# Worked example: work function and density of states near the Fermi level for films that contain tin

Below are 7 films that contain tin. Their work function and density of states near the Fermi level were computed at the PBEsol level with VASP.

| crystal | crystal structure | film | work function (eV) | DOS within 0.2 eV of the Fermi level (states/eV per atom) |
|---|---|---|---|---|
| CdSnAs2(11-20) | R-3m | 8.0 Å | 4.684 | 0.45 |
| ZnSnTeC(11-20) | R3m | 5.7 Å | 4.532 | 0.36 |
| GeSn2Pb3(010) | Imm2 | 7.0 Å | 4.497 | 0.63 |
| SnGeSiC(11-20) | R3m | 11.2 Å | 4.420 | 0.17 |
| CuAu2Sn3(10-10) | P-3m1 | 11.1 Å | 4.380 | 0.45 |
| SnBi(100) | I-4m2 | 9.3 Å | 4.197 | 0.49 |
| In4Sn(001) | – | 13 Å, Sn at the surface | 4.023 | 0.35 |

We look for a trend between the density of states near the Fermi level and the work function. This table shows none. The density of states near the Fermi level ranges from 0.17 states/eV per atom for SnGeSiC(11-20) to 0.63 states/eV per atom for GeSn2Pb3(010). So GeSn2Pb3(010) has the highest value, and SnGeSiC(11-20) has the lowest.